## Band gap and ionisation energy in a set of films that contain titanium

The table covers 10 films that contain titanium. Its columns give the band gap and ionisation energy, computed with HSE06 in VASP. The calculations used structures already relaxed with a different method, PBE.

| crystal | crystal structure | film | band gap (eV) | ionisation energy (eV) |
|---|---|---|---|---|
| HfTiO4(100) | P-42_1m | 9.5 Å | 4.56 | 8.620 |
| TiSnS4(110) | Imma | 5.1 Å | 1.79 | 6.662 |
| TiSnPb2O6(100) | I4/m | 11.4 Å | 3.13 | 6.687 |
| TiHgN2(11-20) | P3m1 | 3.4 Å | 2.68 | 5.084 |
| TiGe2O6(001) | C2 | 11.7 Å | 5.85 | 9.521 |
| TiSnO4(010) | Cmmm | 10.1 Å | 3.03 | 8.207 |
| TiSiO4(100) | Cmmm | 9.4 Å | 2.09 | 8.580 |
| ZrTiO4(100) | I-4m2 | 3.9 Å | 5.26 | 8.268 |
| TiO2(101) | rutile | 7.5 Å | 3.34 | 7.485 |
| TiSiC2(11-20) | P3m1 | 4.8 Å | 0.49 | 4.438 |

Crystals with a larger band gap tend to have a higher ionisation energy as well. The rule is not strict. TiSnPb2O6(100) is an exception. Its band gap is larger than that of TiSiO4(100) (3.13 eV against 2.09 eV). Yet its ionisation energy is lower: 6.687 eV against 8.580 eV. 7 crystals in the table contain oxygen. Their mean band gap is 3.89 eV. The rest average 1.65 eV. TiGe2O6(001) has the largest band gap in the table, at 5.85 eV. TiSiC2(11-20) has the smallest band gap, at 0.49 eV.